Calculated Fermi velocities of crystals that contain niobium

For 11 crystals that contain niobium, the Fermi velocities were calculated with PBEsol, using CP2K 2026.2, and the results are collected in the table. The geometries come from a prior relaxation with PBE, a method other than the one used for the properties. No calculation enters the mean atomic mass, which follows from the composition given by each formula.

```
crystal            mean atomic mass (u)  mean Fermi velocity (×10⁵ m/s)
NbVN2 (P-6m2)                     42.97                             3.2
ZrNbSiC (R3m)                     56.06                             3.5
Nb2AsP (Imm2)                     72.93                             3.2
NbMoN2 (P3m1)                     54.22                             3.2
TaNbTc2 (Heusler)                116.96                             5.2
ZrNbRu2 (P4/mmm)                  96.57                             3.2
NbCrCN (R3m)                      42.73                             4.6
Nb2TeC (Imm2)                     81.36                             3.2
TaNb (Cmmm)                      136.93                             5.3
NbN (rock salt)                   53.46                             8.5
TaNbN2 (P4/mmm)                   75.47                             8.4
```

In these data the mean atomic mass does not follow the Fermi velocity in any evident way. Splitting the table into the 3 crystals that contain tantalum and the rest gives mean Fermi velocity values of 6.3 ×10⁵ m/s and 4.1 ×10⁵ m/s.